Crystals of space group I-4m2 that contain selenium: shear modulus, effective electron mass and volume per atom

For 6 crystals of space group I-4m2 that contain selenium, shear modulus, effective electron mass and volume per atom were calculated with VASP 6.6.1 at the r2SCAN level, and the results are collected below.

```json
[
  {"crystal": "Al2CuAsSe2", "shear modulus (GPa)": 34.8, "electron mass (mₑ)": 0.2, "volume per atom (Å³)": 22.02},
  {"crystal": "Al2AgAsSe2", "shear modulus (GPa)": 23.6, "electron mass (mₑ)": 0.2, "volume per atom (Å³)": 24.06},
  {"crystal": "Be2Cd3Se4S", "shear modulus (GPa)": 23.4, "electron mass (mₑ)": 0.2, "volume per atom (Å³)": 23.05},
  {"crystal": "Mg3Se2S", "shear modulus (GPa)": 18.9, "electron mass (mₑ)": 0.2, "volume per atom (Å³)": 24.92},
  {"crystal": "Mg3Hg2Se5", "shear modulus (GPa)": 16.0, "electron mass (mₑ)": 0.1, "volume per atom (Å³)": 27.54},
  {"crystal": "Sc2AgAsSe2", "shear modulus (GPa)": 8.4, "electron mass (mₑ)": 1.2, "volume per atom (Å³)": 27.82}
]
```

Looking across the table, volume per atom tends to fall as shear modulus rises, although the trend is not strict. For Al2AgAsSe2 and Be2Cd3Se4S, things go the other way: Al2AgAsSe2 leads in shear modulus with 23.6 GPa against 23.4 GPa, but its volume per atom is larger, at 24.06 Å³ compared with 23.05 Å³. Among these crystals, Al2CuAsSe2 has the highest shear modulus (34.8 GPa) and Sc2AgAsSe2 the lowest (8.4 GPa).